Screening of crystals that contain scandium by volume per atom, heat capacity at 300 K, entropy at 298 K and Grüneisen parameter

We ran PBEsol calculations in Quantum ESPRESSO 7.5 for 6 crystals that contain scandium. The table gives the resulting volume per atom, heat capacity at 300 K, entropy at 298 K and Grüneisen parameter for each of them.

```
crystal,volume per atom (Å³),isobaric heat capacity at 300 K (J/(K·mol of atoms)),entropy at 298 K (J/(K·mol of atoms)),Grüneisen parameter at 300 K
ScAsO4 (I4_1/amd),11.64,18.3,18,0.8
ScGaPd2 (Heusler),15.56,25.0,39,2.5
BaScGeH (P-6m2),21.95,20.8,30,1.4
LaScAs2 (P4/mmm),24.63,24.6,37,1.9
YScCu2 (Heusler),18.25,25.0,41,1.5
Sc4Se3S (Pm-3m),18.98,24.4,33,2.1
```

The largest volume per atom belongs to LaScAs2 and the smallest volume per atom to ScAsO4, with 24.63 Å³ and 11.64 Å³ respectively. Sorting by Grüneisen parameter leaves the volume per atom without a clear pattern.